### Computed densities of states near the Fermi level for crystals of four elements

For 10 crystals of four elements, we calculated the densities of states near the Fermi level with optB88-vdW, using CP2K, and the results are collected in the table below. Before these calculations, the structures had been relaxed with PBE+D3(BJ). The mean atomic mass is included for reference and is obtained from the formula alone, not from the calculations.

\begin{tabular}{lrr}
\hline
crystal & mean atomic mass (u) & DOS within 0.2 eV of the Fermi level (states/eV per atom) \\
\hline
Ga2Ag2Se3S (P3m1) & 78.02 & 0.7 \\
Ti2AlPd3Cl2 (I-4m2) & 64.11 & 0.6 \\
Zr2AlPd3Cl2 (I-4m2) & 74.95 & 0.5 \\
NbWSe2S2 (P-6m2) & 83.13 & 0.5 \\
ZrTiPTe2 (C2/m) & 85.05 & 0.5 \\
Hf2AlPd3Cl2 (I-4m2) & 96.77 & 0.4 \\
ZrTiTe2N (R3m) & 81.66 & 0.4 \\
ZrHfTaSe6 (Cm) & 102.72 & 0.3 \\
Cd2Ge2P3Cl3 (C2/m) & 56.94 & 0.3 \\
ZrSnSe2S2 (P2/m) & 72.00 & 0.2 \\
\hline
\end{tabular}

The density of states near the Fermi level ranges from 0.2 states/eV per atom for ZrSnSe2S2 up to 0.7 states/eV per atom for Ga2Ag2Se3S. Sorting the crystals by mean atomic mass brings no visible order to their density of states near the Fermi level.